## Point defects in crystals that contain phosphorus and their change in volume per atom, distance to the site's neighbours, maximum gap near the Fermi level and substitution energy

For 6 point defects in crystals that contain phosphorus, the change in volume per atom, distance to the site's neighbours, maximum gap near the Fermi level and substitution energy were obtained from PBE+D3 calculations carried out with CP2K, and the results are collected in the following table.

| crystal | crystal structure | defect | change in volume (%) | mean distance to neighbours (Å) | max. gap near the Fermi level (eV) | substitution energy (eV) |
|---|---|---|---|---|---|---|
| Cd2PCl | R3m | S-doped, +2.4% biaxial strain in the (0001) plane, cell of 28 atoms | -0.13 | 2.59 | 0.51 | 0.129 |
| GaIn2P3 | P3m1 | Zn-doped, cell of 24 atoms | -2.68 | 2.38 | 0.55 | 0.320 |
| Al2GaAsP2 | P3m1 | Zn-doped, cell of 24 atoms | -0.43 | 2.43 | 1.24 | 1.101 |
| Al7As6P | Imm2 | Ge-doped, cell of 28 atoms | 0.76 | 2.52 | 0.91 | 1.649 |
| Al4AsP3 | Amm2 | C-doped, −1.2% biaxial strain in the (001) plane, cell of 32 atoms | -2.75 | 1.98 | 1.38 | 1.845 |
| Al2AsP | R3m | Sn-doped, cell of 28 atoms | 2.27 | 2.65 | 1.43 | 1.981 |

The substitution energy ranges from 0.129 eV for S-doped Cd2PCl to 1.981 eV for Sn-doped Al2AsP. As a rule, those crystals whose maximum gap near the Fermi level is larger also have a substitution energy that is higher. An exception is Zn-doped Al2GaAsP2 compared with Ge-doped Al7As6P. Its maximum gap near the Fermi level is larger: 1.24 eV versus 0.91 eV. Its substitution energy is lower: 1.101 eV versus 1.649 eV.